### A table of electron affinity and band gap for films with (110) faces

The table below lists the electron affinity and band gap of 9 films with (110) faces, and every value in it was calculated with WC in GPAW 26.7.0. Before these calculations, the crystal structures had already been relaxed with a different method, r2SCAN.

```
crystal       crystal structure             film  electron affinity (eV)  band gap (eV)
BeS(110)            zinc blende           20.7 Å                    2.27          4.159
LiSi2N3(110)             Cmc2_1            4.6 Å                    1.90          3.296
CsTlICl(110)               P4mm           10.3 Å                    2.11          2.903
TiO2(110)              I4_1/amd            6.7 Å                    4.34          2.200
Si(110)                    Ia-3  4.7 Å, H-capped                    3.00          2.045
BeSiAs2(110)              I-42d            3.8 Å                    4.36          1.280
GaAs(110)           zinc blende           12.1 Å                    4.06          0.859
ZnSnAs2(110)              I-42d           10.3 Å                    4.57          0.299
Mg2Si(110)         antifluorite           11.2 Å                    3.74          0.199
```

If we sort the table by electron affinity, ZnSnAs2(110) comes out on top with 4.57 eV, and LiSi2N3(110) sits at the bottom with 1.90 eV. The electron affinity and the band gap generally move in opposite directions here: where the electron affinity is larger, the band gap is usually smaller. Not every pair follows the trend, however. BeSiAs2(110) has a larger electron affinity than Mg2Si(110), with 4.36 eV compared with 3.74 eV, but its band gap of 1.280 eV is larger than the 0.199 eV of Mg2Si(110).